The minimum direct gaps given below for 6 crystals of space group Fm-3m come from calculations with HSE06 in PySCF. The geometries used here come from earlier relaxations with PBEsol. The mean atomic mass listed in the table is taken from the formula rather than from the calculations.

```
crystal  minimum direct gap (eV)  mean atomic mass (u)
K3Bi                        0.82                    82
Cs3Bi                       1.42                   152
Li3Bi                       1.66                    57
LiSbF6                      6.90                    30
NaSbF6                      7.10                    32
KSbF6                       7.46                    34
```

The largest minimum direct gap in the table belongs to KSbF6, at 7.46 eV, while K3Bi has the smallest, at 0.82 eV. There is a general tendency for the mean atomic mass to be lower where the minimum direct gap is larger. KSbF6 and LiSbF6 run against this tendency. Although the minimum direct gap of KSbF6 is larger, 7.46 eV as against 6.90 eV, its mean atomic mass (34 u) is higher than that of LiSbF6 (30 u). The mean minimum direct gap is 7.15 eV among the 3 crystals that contain fluorine and 1.30 eV among those that do not. Along LiSbF6 6.90 eV, NaSbF6 7.10 eV, KSbF6 7.46 eV, with only one element changing down its group, the minimum direct gap goes up each time.